## Films with (110) faces: density of states near the Fermi level and work function

All entries are calculated values: the density of states near the Fermi level and work function of 12 films with (110) faces, computed with rev-vdW-DF2 using VASP. The calculations were performed on structures relaxed beforehand with PBE.

| crystal | crystal structure | film | DOS within 0.2 eV of the Fermi level (states/eV per atom) | work function (eV) |
|---|---|---|---|---|
| ScAg(110) | CsCl type | 12.2 Å | 1.082 | 3.84 |
| MnNi(110) | CsCl type | 10.3 Å | 0.612 | 4.81 |
| ZrSi2(110) | Fddd | 11.0 Å | 0.484 | 4.10 |
| Ta2CoMo(110) | Heusler | 4.5 Å | 1.339 | 4.59 |
| CuSnAs2(110) | I-42d | 8.2 Å | 0.463 | 4.95 |
| Li2LuIn(110) | Heusler | 9.6 Å | 0.662 | 3.36 |
| AuPd(110) | CsCl type | 13.7 Å | 0.754 | 5.55 |
| Ti2CN(110) | P4/mmm | 12.9 Å | 0.323 | 3.85 |
| MnFe2Co(110) | P4mm | 8.0 Å | 1.300 | 4.97 |
| BaHfZn2(110) | P4/mmm | 9.9 Å | 0.842 | 2.76 |
| NbC(110) | zinc blende | 5.1 Å | 0.570 | 4.18 |
| Al2CoRu(110) | Heusler | 6.2 Å | 1.004 | 4.95 |

Among these crystals, Ta2CoMo(110) has the highest density of states near the Fermi level (1.339 states/eV per atom) and Ti2CN(110) the lowest density of states near the Fermi level (0.323 states/eV per atom). The work function shows no systematic dependence on the density of states near the Fermi level for these crystals.